We calculated the ionisation energy, band gap and electron affinity of 13 films that contain arsenic with PBEsol, using Quantum ESPRESSO, and collect the results in the table below. Structural relaxation had been carried out separately with PBE before the properties were computed.

| crystal | crystal structure | film | ionisation energy (eV) | band gap (eV) | electron affinity (eV) |
|---|---|---|---|---|---|
| Ga3Sb2As(110) | – | 13 Å, As at the surface | 4.62 | 0.37 | 4.256 |
| Al5B5Sb2As8(11-20) | – | 9 Å, Sb at the surface | 4.78 | 0.38 | 4.397 |
| AlBAs2(11-20) | – | 9 Å, As at the surface | 4.95 | 0.39 | 4.564 |
| CaZn2As2(10-11) | P-3m1 | 9.7 Å | 4.69 | 0.75 | 3.940 |
| B2AsN(010) | Cm | 8.4 Å | 5.13 | 0.81 | 4.323 |
| Al2AsP(11-20) | R3m | 9.9 Å | 5.49 | 0.82 | 4.667 |
| Ge15As2N18(0001) | – | 8 Å, As at the surface | 5.55 | 0.89 | 4.666 |
| Al2Ga2InAs5(11-20) | R3m | 8.2 Å | 5.13 | 1.08 | 4.053 |
| Al5SbAsP3(100) | – | 8 Å, Sb at the surface | 5.43 | 1.16 | 4.271 |
| Al5AsP3N(100) | – | 8 Å, N at the surface | 5.20 | 1.22 | 3.978 |
| Hg2As3I(001) | C2/c | 4.2 Å | 5.12 | 1.24 | 3.885 |
| Al5As2P3(100) | – | 8 Å, As at the surface | 5.61 | 1.28 | 4.329 |
| AlAs(11-20) | wurtzite | 4.0 Å | 5.74 | 1.98 | 3.760 |

In general, the ionisation energy increases with the band gap, so that a larger band gap mostly goes along with a higher ionisation energy. Comparing Hg2As3I(001) and Al2AsP(11-20) shows a deviation from this behaviour, since Hg2As3I(001) combines a larger band gap (1.24 eV against 0.82 eV) with an ionisation energy that is lower (5.12 eV against 5.49 eV). A similar inversion also appears for Al5AsP3N(100) relative to Ge15As2N18(0001): its band gap is larger (1.22 eV against 0.89 eV), while its ionisation energy of 5.20 eV is lower than the value of 5.55 eV obtained for Ge15As2N18(0001).